This table brings together 6 crystals of two elements and reports their product of resistivity and mean free path and mean nearest-neighbour distance, which we compute with vdW-DF-C09 in SIESTA 5.4.2.

\begin{tabular}{lrr}
\hline
crystal & resistivity × mean free path (×10⁻¹⁶ Ω m²) & mean nearest-neighbour distance (Å) \\
\hline
Cu2Rh (CdI2 type) & 7.1 & 2.537 \\
AgAu (P4/mmm) & 9.1 & 2.874 \\
Li2Sn (antifluorite) & 10.4 & 2.836 \\
MoP (WC type) & 11.2 & 2.451 \\
Cu2Ir (CdI2 type) & 7.9 & 2.543 \\
Li2Mg (I4/mmm) & 9.2 & 2.933 \\
\hline
\end{tabular}

In this set, the product of resistivity and mean free path does not follow the mean nearest-neighbour distance in any recognizable way.